Logged here are 10 point defects in crystals that contain gold with their defect formation energy, gap between filled and empty levels and outward shift of the neighbours, computed at the PBEsol level using the unnamed plane-wave code.

```
crystal     crystal structure                                       defect  defect formation energy (eV)  gap between filled and empty levels (eV)  mean outward shift of neighbours (Å)
SrAu2O4                I4_1/a                 Au vacancy, cell of 27 atoms                         4.476                                       0.0                                   0.2
AuSnAs                     C2          Sn-on-As antisite, cell of 36 atoms                         0.317                                       0.0                                   0.1
Sr2Au2AsP               P-6m2   Au vacancy (next to 3 P), cell of 23 atoms                         0.991                                       0.0                                   0.0
Zr2AuIrSn2                R3m  Sn vacancy (10-fold site), cell of 23 atoms                         4.550                                       0.0                                   0.0
BaCaAu2Sb2              P-3m1                 Ba vacancy, cell of 23 atoms                         3.703                                       0.0                                   0.0
Cs4Au6S5                 P31m                 Au vacancy, cell of 29 atoms                         1.176                                       0.1                                  -0.1
RbAuIBr2                  P-1           Au-on-I antisite, cell of 30 atoms                         1.738                                       0.5                                  -0.3
AgAuO                    Cmme                  O vacancy, cell of 23 atoms                         0.513                                       0.8                                  -0.4
SrCaAu4O8                 I-4    O vacancy (site 2 of 2), cell of 27 atoms                         2.064                                       1.1                                  -0.2
KAuS                     Cmcm                  S vacancy, cell of 23 atoms                         2.276                                       2.1                                  -0.2
```

Where the gap between filled and empty levels is larger, the outward shift of the neighbours is mostly smaller, though not in every case. Compare the S vacancy in KAuS and the O vacancy in AgAuO. Although the S vacancy in KAuS has the larger gap between filled and empty levels (2.1 eV, with 0.8 eV for the O vacancy in AgAuO), its outward shift of the neighbours is larger, at -0.2 Å against -0.4 Å.